## Calculated band gaps of crystals that contain copper

For 9 crystals that contain copper, the table gives band gaps as calculated with PBEsol0 in PySCF 2.15.1. The structures were relaxed beforehand with r2SCAN. The mean atomic mass follows directly from each formula.

| crystal | structure | mean atomic mass (u) | band gap (eV) |
|---|---|---|---|
| CuI | zinc blende | 95 | 2.7 |
| CuCl | zinc blende | 49 | 2.4 |
| CuBr | zinc blende | 72 | 2.2 |
| Cu2HgI4 | I-42m | 119 | 2.1 |
| Cu2HgBr4 | I-42m | 92 | 1.7 |
| Cu2HgCl4 | I-42m | 67 | 1.6 |
| Li2CuSb | F-43m | 50 | 1.4 |
| CdCu2GeSe4 | I-42m | 79 | 1.1 |
| InCuSe2 | P-4m2 | 84 | 0.8 |

The largest band gap in the table belongs to CuI, 2.7 eV, the smallest to InCuSe2, 0.8 eV. No clear link between band gap and mean atomic mass appears in these data.